For 13 crystals that contain lead, the table gives the band gap and volume per atom, as calculated with r2SCAN in VASP.

```
crystal               band gap (eV)  volume per atom (Å³)
Pb2SbI (P3m1)                  0.44                41.195
Pb2SeS (P-3m1)                 0.65                28.045
Si3Ge5Pb2 (C2)                 0.19                24.758
Si4GePb (P3m1)                 0.00                23.400
BePbS2 (P3m1)                  1.03                22.845
Zr5CdPb3 (P6_3/mcm)            0.00                22.750
Mg3Pb2As2O2 (I4/mmm)           0.43                18.486
InPd6Pb (P4/mmm)               0.00                16.515
PbF2 (Pnma)                    4.74                15.883
SrSn2PbO6 (P-6m2)              3.06                15.208
Ca2ZrPbO6 (Fm-3m)              3.46                14.310
NbPbNO2 (P4/mmm)               0.24                13.385
Mo3PbO8 (Immm)                 0.00                12.551
```

Range of the volume per atom: from 12.551 Å³ for Mo3PbO8 to 41.195 Å³ for Pb2SbI. Sorting by band gap gives no clear order in the volume per atom.